For 7 crystals that contain selenium, the table gives the volume per atom and minimum direct gap as calculated with mBEEF in VASP 6.6.1.

| crystal | structure | volume per atom (Å³) | minimum direct gap (eV) |
|---|---|---|---|
| Ca2SeS | P-4m2 | 34.067 | 3.9 |
| MgSe | P4_2/mnm | 27.279 | 3.8 |
| Rb2Se | antifluorite | 44.219 | 2.7 |
| LaYSe3 | Pnma | 28.978 | 2.4 |
| ZnSe | zinc blende | 23.481 | 1.9 |
| HfZnCu2Se4 | I-4 | 23.117 | 1.5 |
| PbSeS | P4/mbm | 25.872 | 0.9 |

No crystal in the table exceeds the volume per atom of Rb2Se (44.219 Å³), and none falls below that of HfZnCu2Se4 (23.117 Å³). Where the volume per atom is larger, the minimum direct gap is mostly larger too. The tendency does not hold for Rb2Se and Ca2SeS: the volume per atom of Rb2Se is larger (44.219 Å³ against 34.067 Å³), but its minimum direct gap, 2.7 eV, is smaller than that of Ca2SeS, 3.9 eV.